The table lists the Fermi velocity and density of states near the Fermi level of 17 crystals of space group P3m1, calculated with PBE in ABINIT 10.8.3. The mean atomic mass is computed from the formula and is not an output of the calculations.

```
crystal  mean Fermi velocity (×10⁵ m/s)  DOS within 0.2 eV of the Fermi level (states/eV per atom)  mean atomic mass (u)
TaVMo                              3.78                                                       1.09                   109
TiNbC                              2.51                                                       1.01                    51
TaNbMo                             4.78                                                       0.96                   123
Nb2CN                              3.29                                                       0.70                    53
TiInAs2                            1.83                                                       0.70                    78
InAuSb2                            5.92                                                       0.59                   139
TaWMo                              7.09                                                       0.48                   154
TiWN                               5.21                                                       0.43                    82
GaCuO2                             1.43                                                       0.41                    41
TaVC                               2.61                                                       0.38                    81
AlCuAg                             8.84                                                       0.33                    66
YAuTeO                             2.95                                                       0.31                   107
YAgTeO                             2.89                                                       0.29                    85
InBSb2                             4.51                                                       0.26                    92
Ge3Pb                              4.13                                                       0.20                   106
YCuTeO                             2.77                                                       0.18                    74
HgSiBiN                            3.13                                                       0.17                   113
```

Of the crystals in the table, TaVMo has the highest density of states near the Fermi level, at 1.09 states/eV per atom, and HgSiBiN has the lowest density of states near the Fermi level, at 0.17 states/eV per atom. The density of states near the Fermi level and the Fermi velocity show no clear relation in this table. For YCuTeO 0.18 states/eV per atom, YAgTeO 0.29 states/eV per atom, YAuTeO 0.31 states/eV per atom, where only one element changes down a group, each step gives a larger value of density of states near the Fermi level. Averaged over the 3 crystals that contain niobium, the density of states near the Fermi level is 0.89 states/eV per atom. For the rest of the table the mean is 0.42 states/eV per atom.

Some of these crystals exist only on paper. Calculations of this kind do not tell whether all of them can be made.